We calculated the band gap and effective electron mass of 17 crystals that contain arsenic with r2SCAN. The calculations used VASP. The table gives the results. All geometries had been optimized with PBE before this work. The mean atomic mass is not a calculated result. It follows from the formula.

\begin{tabular}{lrrr}
\hline
crystal & band gap (eV) & electron mass (mₑ) & mean atomic mass (u) \\
\hline
Al4As3P (Pmm2) & 1.683 & 0.308 & 45 \\
Al4As3N (I-42m) & 1.089 & 0.196 & 43 \\
TaAsO5 (P4/nmm) & 3.946 & 0.843 & 48 \\
Al2AsP (Pm) & 1.663 & 0.318 & 40 \\
BaCaLuAsO6 (F-43m) & 3.713 & 0.394 & 52 \\
Al5AsP4 (R3m) & 1.644 & 0.331 & 33 \\
Al3As2PO12 (C2) & 4.736 & 0.634 & 25 \\
Li2NbAsO6 (R3) & 3.218 & 1.099 & 28 \\
Al4SbAsP2 (Pmm2) & 0.857 & 0.278 & 46 \\
Ga4SbAs2P (Pm) & 0.357 & 0.038 & 73 \\
NbSb2AsO10 (Amm2) & 1.714 & 0.482 & 41 \\
Li3AsO4 (Pmn2\_1) & 4.829 & 0.619 & 20 \\
Ga6SbAsP4 (Cm) & 0.489 & 0.091 & 62 \\
TaNbAs2O10 (P4mm) & 3.731 & 0.491 & 42 \\
Al4AsP3 (Amm2) & 1.672 & 0.309 & 34 \\
TaNbSbAsO10 (Amm2) & 2.956 & 1.116 & 45 \\
Al2Ga2As3N (C2) & 0.733 & 0.114 & 54 \\
\hline
\end{tabular}

In most cases, a larger effective electron mass goes with a larger band gap. An exception is TaNbSbAsO10. Its effective electron mass of 1.116 mₑ is larger than the 0.619 mₑ of Li3AsO4. Its band gap of 2.956 eV is smaller than the 4.829 eV of Li3AsO4. The effective electron mass ranges from 0.038 mₑ for Ga4SbAs2P to 1.116 mₑ for TaNbSbAsO10. For the 8 crystals that contain oxygen, the effective electron mass averages 0.710 mₑ. The remaining crystals average 0.220 mₑ. NbSb2AsO10 and TaNbAs2O10 have nearly the same effective electron mass, 0.482 mₑ and 0.491 mₑ. Their band gaps differ clearly: 1.714 eV and 3.731 eV.